Calculated gap between filled and empty levels and defect formation energy of point defects in crystals that contain aluminium

We report the calculated gap between filled and empty levels and defect formation energy of 13 point defects in crystals that contain aluminium. All values come from PBEsol runs in GPAW.

| crystal | crystal structure | defect | gap between filled and empty levels (eV) | defect formation energy (eV) |
|---|---|---|---|---|
| MgAlGaSe4 | I-4 | Ga-on-Al antisite, cell of 35 atoms | 2.16 | 0.63 |
| Al4As3P | Pmm2 | As-on-P antisite, cell of 32 atoms | 1.22 | 0.28 |
| ScAlBi2O6 | R3 | O vacancy (next to 1 Al), cell of 29 atoms | 1.04 | 4.61 |
| AlGa2As3 | Cm | Ga-on-Al antisite (site 1 of 2), cell of 24 atoms | 0.64 | 0.25 |
| AlInP2 | P-4m2 | P-on-Al antisite, cell of 32 atoms | 0.39 | 2.94 |
| AlIn4As4P | Cm | Al-on-In antisite (site 4 of 4), cell of 30 atoms | 0.25 | -0.45 |
| AlF3 | R-3c | Al vacancy, cell of 31 atoms | 0.18 | 3.88 |
| AlBN2 | P3m1 | N vacancy (next to 1 Al and 3 B), cell of 35 atoms | 0.00 | 4.75 |
| AlInAsP | R3m | Al vacancy, −1.5% biaxial strain in the (0001) plane, cell of 27 atoms | 0.00 | 2.50 |
| Al2SbAs | Cm | Al vacancy (site 5 of 6), cell of 23 atoms | 0.00 | 2.63 |
| AlGaIn2As4 | Pmm2 | In-on-As antisite (next to 2 Al and 2 Ga), cell of 32 atoms | 0.00 | 2.53 |
| Al2GaInSb4 | Pm | In vacancy, cell of 31 atoms | 0.00 | 2.19 |
| AlP | wurtzite | F interstitial, cell of 37 atoms | 0.00 | -2.06 |

The gap between filled and empty levels varies without a discernible dependence on the defect formation energy.

Each defect is neutral. The reference for exchanged atoms is the corresponding pure element.